Here we compare 13 crystals that contain vanadium. For each one the table gives the maximum zone-centre phonon frequency without LO shift, transverse speed of sound and Poisson's ratio. The values come from r2SCAN calculations in the unnamed code.

| crystal | max. phonon at Γ, no LO shift (cm⁻¹) | transverse speed of sound (km/s) | Poisson's ratio |
|---|---|---|---|
| VRuSi (half-Heusler) | 282.61 | 2.253 | 0.420 |
| ZrVMo2 (P2/m) | 268.80 | 2.375 | 0.380 |
| VPt2 (Immm) | 230.43 | 2.692 | 0.302 |
| NbVC (P3m1) | 633.21 | 3.766 | 0.314 |
| Ta2VN3 (P-6) | 693.42 | 3.910 | 0.248 |
| VWC2 (Pmm2) | 648.58 | 4.234 | 0.258 |
| Ta3VN4 (P-6m2) | 651.83 | 4.402 | 0.208 |
| HfNbV2N4 (P-6m2) | 683.86 | 4.527 | 0.251 |
| K2TaVO6 (Fm-3m) | 878.12 | 4.676 | 0.242 |
| ThVB4 (Cmmm) | 897.12 | 4.753 | 0.165 |
| V2WCN2 (P3m1) | 729.40 | 5.223 | 0.202 |
| V4SiC3 (P6_3/mmc) | 720.50 | 5.359 | 0.242 |
| VB2 (P6/mmm) | 935.94 | 7.034 | 0.164 |

VPt2 shows the lowest maximum zone-centre phonon frequency without LO shift, 230.43 cm⁻¹. VB2 shows the highest, 935.94 cm⁻¹. The table shows a trend. The maximum zone-centre phonon frequency without LO shift is usually higher in crystals whose transverse speed of sound is higher. VRuSi has a transverse speed of sound of 2.253 km/s and a maximum zone-centre phonon frequency without LO shift of 282.61 cm⁻¹. VPt2 has a higher transverse speed of sound, 2.692 km/s. Its maximum zone-centre phonon frequency without LO shift, 230.43 cm⁻¹, is nonetheless lower. This pair goes against the trend. Ta3VN4 and Ta2VN3 also break the trend. Ta3VN4 has the higher transverse speed of sound, 4.402 km/s against 3.910 km/s. Yet its maximum zone-centre phonon frequency without LO shift is lower than that of Ta2VN3, 651.83 cm⁻¹ against 693.42 cm⁻¹.